Table: lattice parameter c and formation energy for crystals of space group F222

Below are 11 crystals of space group F222 with their lattice parameter c and formation energy, as calculated in the unnamed code with PBEsol. Unlike the other columns, the mean atomic mass needs no calculation beyond the formula.

```
crystal     mean atomic mass (u)    c (Å)  formation energy (eV/atom)
HfWSi4                      79.1   8.6340                      -0.464
ZrCrN2Cl                    41.3  11.6699                      -0.763
HfTiSi4                     56.4   8.6831                      -0.620
TaNbGe4                     94.1   8.8381                      -0.340
ZrFeN2Cl                    42.1  11.3352                      -0.634
TiMoSi2Ge2                  57.5   8.5871                      -0.461
TiNbGe4                     71.9   8.8076                      -0.477
ZrWSi4                      64.6   8.6581                      -0.484
ZrCoN2Cl                    42.7  11.0675                      -0.526
TiWSi4                      57.3   8.5250                      -0.537
TaSiGe                      93.9   8.7236                      -0.386
```

The highest formation energy in the table belongs to TaNbGe4 (-0.340 eV/atom), the lowest formation energy to ZrCrN2Cl (-0.763 eV/atom). There is a rough trend that the mean atomic mass is higher where the formation energy is higher. TiMoSi2Ge2 and TiNbGe4 do not follow this. The formation energy of TiMoSi2Ge2 is higher (-0.461 eV/atom versus -0.477 eV/atom), but its mean atomic mass of 57.5 u is lower than the 71.9 u of TiNbGe4. In the series TiWSi4 -0.537 eV/atom, ZrWSi4 -0.484 eV/atom, HfWSi4 -0.464 eV/atom, only one element changes, moving down a group, and the formation energy goes up every time. Averaged over the 3 crystals that contain chlorine, the formation energy is -0.641 eV/atom. For the rest it is -0.471 eV/atom. Compare HfWSi4 and TiMoSi2Ge2. Their formation energies are close, -0.464 eV/atom and -0.461 eV/atom, while their mean atomic masses are clearly apart, 79.1 u and 57.5 u. Whether all of these crystals can be made is not something these calculations show, and a few of them exist only on paper.